The band gap, density and lattice parameter a of 13 crystals with the cubic perovskite structure are listed below. They were computed with VASP, using optB86b-vdW.

| crystal | band gap (eV) | density (g/cm³) | a (Å) |
|---|---|---|---|
| CsInCl3 | 0.000 | 3.748 | 5.3931 |
| CaTiO3 | 1.868 | 3.920 | 3.8615 |
| CsTlCl3 | 0.000 | 4.449 | 5.4912 |
| TiGeO3 | 2.020 | 4.844 | 3.8656 |
| SrTiO3 | 1.812 | 5.070 | 3.9170 |
| SrZrO3 | 3.356 | 5.267 | 4.1509 |
| SrGeO3 | 0.000 | 6.075 | 3.8468 |
| LaAlO3 | 3.558 | 6.523 | 3.7902 |
| LiWO3 | 0.000 | 6.765 | 3.8843 |
| NaWO3 | 0.000 | 7.133 | 3.9000 |
| KWO3 | 0.000 | 7.338 | 3.9431 |
| SrHfO3 | 3.776 | 7.490 | 4.1141 |
| RbWO3 | 0.000 | 8.332 | 3.9841 |

The lattice parameter a is largest for CsTlCl3, with 5.4912 Å. It is smallest for LaAlO3, with 3.7902 Å. The lattice parameter a does not follow the band gap in any clear way in this table. Along LiWO3 3.8843 Å, NaWO3 3.9000 Å, KWO3 3.9431 Å, RbWO3 3.9841 Å, one element is replaced by the next one down its group. Each step raises the lattice parameter a.